Values of minimum direct gap, electron affinity and ionisation energy for 10 films that contain boron are given below. They were computed with CP2K 2026.2 using PBE.

| crystal | crystal structure | film | minimum direct gap (eV) | electron affinity (eV) | ionisation energy (eV) |
|---|---|---|---|---|---|
| LaBO3(010) | P2_1/m | 10.3 Å | 4.0 | 2.33 | 6.3 |
| InBP2(11-20) | R3m | 3.7 Å | 1.2 | 4.27 | 5.5 |
| In2BN3(110) | – | 11 Å, B at the surface | 0.5 | 5.96 | 6.2 |
| BN(110) | zinc blende | 3.8 Å | 0.7 | 5.84 | 6.3 |
| B2PN(11-20) | P3m1 | 4.3 Å | 0.8 | 5.19 | 5.4 |
| BP(110) | zinc blende | 19.2 Å | 1.5 | 5.12 | 5.6 |
| CsNa2BO3(100) | – | 9 Å, O at the surface | 1.7 | 2.30 | 3.9 |
| AlBAs2(110) | C2/m | 3.5 Å | 0.6 | 4.63 | 4.9 |
| ScAlB2N4(010) | – | 10 Å, Sc at the surface | 1.5 | 1.95 | 3.4 |
| Al5B2N7(110) | – | 11 Å, B at the surface | 1.5 | 5.40 | 6.7 |

Among the crystals listed, minimum direct gap is largest for LaBO3(010) and smallest for In2BN3(110), with 4.0 eV and 0.5 eV respectively. Crystals with a larger electron affinity tend to have a smaller minimum direct gap. The tendency does not hold for Al5B2N7(110) compared with AlBAs2(110). Although Al5B2N7(110) has the larger electron affinity (5.40 eV, against 4.63 eV for AlBAs2(110)), its minimum direct gap of 1.5 eV is larger than the 0.6 eV of AlBAs2(110). A further exception is LaBO3(010), which has the larger electron affinity (2.33 eV against 1.95 eV for ScAlB2N4(010)), yet its minimum direct gap is larger than that of ScAlB2N4(010) (4.0 eV against 1.5 eV). With electron affinity values of 2.33 eV and 2.30 eV, LaBO3(010) and CsNa2BO3(100) are close in electron affinity. Their minimum direct gap differs clearly: 4.0 eV against 1.7 eV.